Below are the Debye temperature and shear modulus of 8 crystals that contain germanium, obtained from PET-OMat-S calculations in UPET.

\begin{tabular}{lrr}
\hline
crystal & elastic Debye temperature (K) & shear modulus (GPa) \\
\hline
ZrCo6Si5Ge (P6mm) & 600.79 & 120.68 \\
FeCo2Ge (Heusler) & 395.34 & 62.95 \\
Ge3C (P-6m2) & 352.44 & 41.38 \\
Nb3GeN (Cmcm) & 437.79 & 85.31 \\
PdMoGe2 (P2\_1) & 318.74 & 52.42 \\
TaMoSi3Ge (P4mm) & 546.35 & 135.91 \\
V2GePb (Pmmm) & 272.04 & 40.53 \\
Sc4Au4GeSn3 (P-43m) & 255.54 & 40.40 \\
\hline
\end{tabular}

ZrCo6Si5Ge has the highest Debye temperature in the table, at 600.79 K, and Sc4Au4GeSn3 the lowest, at 255.54 K. Crystals with a higher shear modulus tend to have a higher Debye temperature as well. One departure from this trend concerns PdMoGe2 and Ge3C. Although the shear modulus of PdMoGe2 is higher (52.42 GPa versus 41.38 GPa), its Debye temperature is lower (318.74 K versus 352.44 K).